### The band gap, electron affinity and ionisation energy of selected films with (001) faces, as calculated

Each row of the table corresponds to one of 18 films with (001) faces and gives its band gap, electron affinity and ionisation energy. The values were calculated with HSE06@PBE using GPAW 26.7.0. The crystal structures used here had already been relaxed with PBEsol before these calculations were run.

```
crystal        crystal structure                   film  band gap (eV)  electron affinity (eV)  ionisation energy (eV)
RbH(001)               rock salt                 11.9 Å          3.528                    0.67                   4.197
K2MgH2F2(001)             I4/mmm                  6.6 Å          4.346                    0.73                   5.080
NaCl(001)              rock salt                  5.6 Å          6.378                    1.47                   7.846
MgSiO3(001)                 C2/c                  4.9 Å          5.097                    2.03                   7.122
BaSe(001)              rock salt                 13.1 Å          2.721                    2.11                   4.828
MgS(001)               rock salt                  5.2 Å          4.339                    2.11                   6.454
LiAlO2(001)             P4_12_12                  7.8 Å          5.455                    2.17                   7.628
Hf3W2O10(001)                  –  8 Å, W at the surface          1.351                    2.98                   4.330
LuNbO4(001)                 P2/c                 10.4 Å          5.441                    3.08                   8.518
LiGaO2(001)             P4_12_12                  8.0 Å          4.365                    3.33                   7.694
PbS(001)               rock salt                 14.8 Å          1.116                    3.35                   4.468
TaAlO4(001)                 P2/c                  4.9 Å          4.581                    3.44                   8.024
Ge(001)                 P4_32_12       10.5 Å, H-capped          1.685                    3.63                   5.312
KSbF6(001)                 Fm-3m                  9.0 Å          7.888                    3.74                  11.628
ZrS2(001)                 P2_1/c                  9.3 Å          2.063                    3.80                   5.864
ZnWO4(001)                  P2/c                  9.8 Å          4.746                    4.30                   9.051
MgZn2O3(001)                Immm                 18.0 Å          2.632                    4.50                   7.131
CdSnO3(001)                 C2/m                  7.0 Å          2.607                    6.20                   8.806
```

A higher ionisation energy mostly goes together with a larger band gap in this set, with some exceptions. An example that runs the other way is CdSnO3(001), whose ionisation energy of 8.806 eV is higher than the 7.122 eV of MgSiO3(001), while its band gap, 2.607 eV, is smaller than the 5.097 eV found for MgSiO3(001). Of all entries, KSbF6(001) has the highest ionisation energy, at 11.628 eV, while RbH(001) has the lowest ionisation energy, at 4.197 eV.